## Mean nearest-neighbour distance and formation energy for a set of crystals that contain sulfur

For 7 crystals that contain sulfur, mean nearest-neighbour distance and formation energy were computed at the vdW-DF2 level using SIESTA and are summarized in the table.

```
crystal	mean nearest-neighbour distance (Å)	formation energy (eV/atom)
SrWS4 (I4_1/a)	2.39	-1.439
K7LiS4 (P-43m)	3.12	-1.416
CaWS4 (I4_1/a)	2.37	-1.341
K5NaS3 (P-62m)	3.01	-1.272
MgZn3Se2S2 (P3m1)	2.47	-1.132
Zn3CdSe2S2 (P3m1)	2.49	-0.896
Zn3HgSe2S2 (P3m1)	2.49	-0.780
```

The formation energy of Zn3HgSe2S2, -0.780 eV/atom, is the maximum of the set. The minimum, -1.439 eV/atom, belongs to SrWS4. Mean nearest-neighbour distance and formation energy show no systematic correlation here. Despite similar mean nearest-neighbour distance (2.47 Å for MgZn3Se2S2, 2.49 Å for Zn3HgSe2S2), the formation energy differs markedly: -1.132 eV/atom against -0.780 eV/atom.